For 7 crystals of three elements we calculated the minimum direct gap, mean nearest-neighbour distance and minimum optical phonon frequency with r2SCAN+D3(BJ)-ATM in the unnamed code, and the table collects the results.

| crystal | structure | minimum direct gap (eV) | mean nearest-neighbour distance (Å) | min. optical phonon at Γ (cm⁻¹) |
|---|---|---|---|---|
| ZrHfO4 | I-4m2 | 4.86 | 2.063 | 131 |
| Zn3BeS4 | P-43m | 3.45 | 2.205 | 97 |
| BaTiO3 | R3m | 3.17 | 2.055 | 174 |
| ScNbO4 | P-4m2 | 2.60 | 2.005 | -150 |
| Al2AsP | Pmn2_1 | 1.73 | 2.384 | 97 |
| YSc4N5 | I4/m | 0.98 | 2.218 | 199 |
| TaPBr8 | P2/m | 0.53 | 2.482 | -106 |

If you scan the minimum optical phonon frequency column, the top value belongs to YSc4N5 with 199 cm⁻¹ and the bottom value to ScNbO4 with -150 cm⁻¹. If you look for a relation between the minimum optical phonon frequency and the minimum direct gap here, you won't find a clear one. A quick reading rule for phonon tables like this one is that negative means imaginary. An imaginary frequency, in turn, means the structure is not stable in the form we gave it.